### Change in volume per atom and distance to the site's neighbours of point defects in crystals that contain gallium

The table below lists 16 point defects in crystals that contain gallium with their change in volume per atom and distance to the site's neighbours. All values were calculated with GFN1-xTB in tblite 0.8.0.

| crystal | crystal structure | defect | change in volume (%) | mean distance to neighbours (Å) |
|---|---|---|---|---|
| Al4GaAs5 | Cm | 12.5% Cd | 2.74 | 2.8227 |
| Ga4SbAs2P | R3m | Te-doped, cell of 32 atoms | 1.43 | 2.7428 |
| Ga6SbAs5 | P3m1 | Cd-doped, cell of 36 atoms | 0.84 | 2.6952 |
| Al3Ga4As7 | R3m | Bi-doped, cell of 42 atoms | 3.16 | 2.6542 |
| Al2GaAs2P | Cm | 16.7% Te | 2.47 | 2.6473 |
| Ga3In2P5 | Imm2 | Sn-doped, cell of 30 atoms | 2.16 | 2.6045 |
| GaAlAs2 | Cm | 16.7% Ge | 0.51 | 2.5995 |
| GaP | wurtzite | Sn-doped, +0.75% biaxial strain in the (0001) plane, cell of 36 atoms | 0.71 | 2.5953 |
| Ga4SbAsP2 | P3m1 | Se-doped, cell of 32 atoms | 0.24 | 2.5868 |
| AlGa5As6 | P3m1 | Zn-doped, cell of 36 atoms | -0.02 | 2.5573 |
| Al2Ga5As7 | R3m | Zn-doped, cell of 42 atoms | 0.07 | 2.5473 |
| Al3Ga2SbAs4 | R3m | Mg-doped, cell of 30 atoms | -0.82 | 2.5397 |
| Al5GaAs6 | Pmm2 | S-doped, cell of 24 atoms | 1.21 | 2.4677 |
| Al2Ga3As5 | R3m | P-doped, cell of 30 atoms | -0.52 | 2.4454 |
| Ga4As3P | P-43m | Si-doped, cell of 32 atoms | 0.62 | 2.3540 |
| GaIn6P7 | R3m | 5.56% Ge | -0.78 | 2.3510 |

Crystals with a larger distance to the site's neighbours mostly have a larger change in volume per atom as well. This does not hold for GaAlAs2 with 16.7% Ge and S-doped Al5GaAs6. The distance to the site's neighbours of GaAlAs2 with 16.7% Ge is larger (2.5995 Å against 2.4677 Å), but its change in volume per atom of 0.51 % is smaller than the 1.21 % of S-doped Al5GaAs6. Compare Zn-doped AlGa5As6 with Si-doped Ga4As3P as well: with 2.5573 Å against 2.3540 Å, Zn-doped AlGa5As6 has the larger distance to the site's neighbours, but with -0.02 % against 0.62 %, its change in volume per atom is smaller. The largest change in volume per atom in the table belongs to Bi-doped Al3Ga4As7, with 3.16 %, and the smallest to Mg-doped Al3Ga2SbAs4, with -0.82 %.